We start from a table of 9 platinum interstitials in crystals that contain platinum. The columns give the maximum shift of a host atom and defect formation energy, which were obtained from PBE calculations run in VASP.

```
crystal    crystal structure                                                                      defect  max. shift of a host atom (Å)  defect formation energy (eV)
Al3CuPt                P-3m1                                           Pt interstitial, cell of 31 atoms                          2.851                        −1.659
ZnPt5P                P4/mmm                                           Pt interstitial, cell of 29 atoms                          1.671                         3.523
CaZrPt6               P4/mmm                                           Pt interstitial, cell of 33 atoms                          1.128                         3.098
Pt4Si3Ge              Pmc2_1                                           Pt interstitial, cell of 33 atoms                          0.514                         1.509
Pt                       fcc                                           Pt interstitial, cell of 28 atoms                          0.389                         7.622
PtSi                    Pnma                                           Pt interstitial, cell of 33 atoms                          0.376                         3.140
Na2PtO2                 Immm  Pt interstitial, −1.2% biaxial strain in the (001) plane, cell of 36 atoms                          0.247                         4.014
Pt4Si3Ge3              P-6m2                                           Pt interstitial, cell of 31 atoms                          0.247                         1.482
CdPt5As               P4/mmm                                           Pt interstitial, cell of 29 atoms                          0.127                         1.877
```

Comparing maximum shift of a host atom with defect formation energy, we find no clear relation between the two in this table. The largest maximum shift of a host atom in the table belongs to the Pt interstitial in Al3CuPt (2.851 Å). The smallest belongs to the Pt interstitial in CdPt5As (0.127 Å).

These are neutral defects, and the energies count atoms as exchanged with the pure elements.